## Table of band gaps for crystals of space group P-4m2

Listed are 14 crystals of space group P-4m2 and their band gaps. The calculations used PBE and were carried out in PySCF 2.15.1. The crystal structures were relaxed beforehand with PBEsol. No calculation lies behind the mean atomic mass. It follows directly from the formula.

| crystal | band gap (eV) | mean atomic mass (u) |
|---|---|---|
| HgZnTe2 | 0.35 | 130 |
| Hg2SeS | 0.00 | 128 |
| GaInAs2 | 0.00 | 84 |
| ScZnTlC2 | 0.00 | 68 |
| La2O3 | 2.14 | 65 |
| CdZnS2 | 1.48 | 60 |
| YInN2 | 0.59 | 58 |
| HfTiO4 | 2.37 | 48 |
| ScTaO4 | 2.57 | 48 |
| RbTiCuN2 | 0.89 | 45 |
| Si7Ge | 0.57 | 34 |
| NbAlO4 | 2.19 | 31 |
| B2AsN | 0.00 | 28 |
| Si7C | 0.00 | 26 |

The band gap and the mean atomic mass show no clear relation in this table. Band gaps from PBE usually fall short of measured values.